The following surface energy and mean nearest-neighbour distance values were obtained from UPET 0.3.1 calculations with PET-OMAD-S. The set comprised 14 films with (100) faces.

| crystal | crystal structure | film | surface energy (J/m²) | mean nearest-neighbour distance (Å) |
|---|---|---|---|---|
| Si3GeC2(100) | Imm2 | 6.2 Å | 1.67 | 1.9243 |
| HfWO4(100) | P-1 | 10.0 Å | 1.82 | 1.9994 |
| ZrHfN(100) | Pmn2_1 | 6.6 Å | 2.26 | 2.1065 |
| Al3As2N(100) | I-4m2 | 3.8 Å | 0.66 | 2.1272 |
| Hf3TiNb2N6(100) | C2/m | 20.0 Å | 1.20 | 2.1667 |
| AlGa2SbP2(100) | I-4m2 | 4.1 Å | 0.62 | 2.3435 |
| Zn2HgSe3(100) | Imm2 | 4.1 Å | 0.26 | 2.4048 |
| HfSnS4(100) | P2_1 | 12.4 Å | 0.48 | 2.4508 |
| Al4CuRh(100) | I422 | 9.0 Å | 1.67 | 2.4841 |
| KAgSb2S4(100) | C2 | 6.8 Å | 0.10 | 2.5155 |
| In5Sb2P3(100) | Imm2 | 4.3 Å | 0.46 | 2.5607 |
| GaInTeS(100) | Pmn2_1 | 4.1 Å | 0.18 | 2.5701 |
| In2PBr(100) | Pmn2_1 | 4.1 Å | 0.11 | 2.6336 |
| Sn3TeSe2(100) | Immm | 4.4 Å | 0.24 | 2.7747 |

As a rule, where the mean nearest-neighbour distance was larger, the surface energy was lower. Against the tendency, Al4CuRh(100) shows a larger mean nearest-neighbour distance than AlGa2SbP2(100) (2.4841 Å vs. 2.3435 Å), while its surface energy is higher (1.67 J/m² vs. 0.62 J/m²). Comparing Sn3TeSe2(100) with KAgSb2S4(100) gave one more exception. For Sn3TeSe2(100), the mean nearest-neighbour distance was larger (2.7747 Å as opposed to 2.5155 Å), whereas the surface energy was higher (0.24 J/m² as opposed to 0.10 J/m²). Al4CuRh(100) and KAgSb2S4(100) had nearly the same mean nearest-neighbour distance (2.4841 Å and 2.5155 Å) but clearly different surface energy: 1.67 J/m² against 0.10 J/m².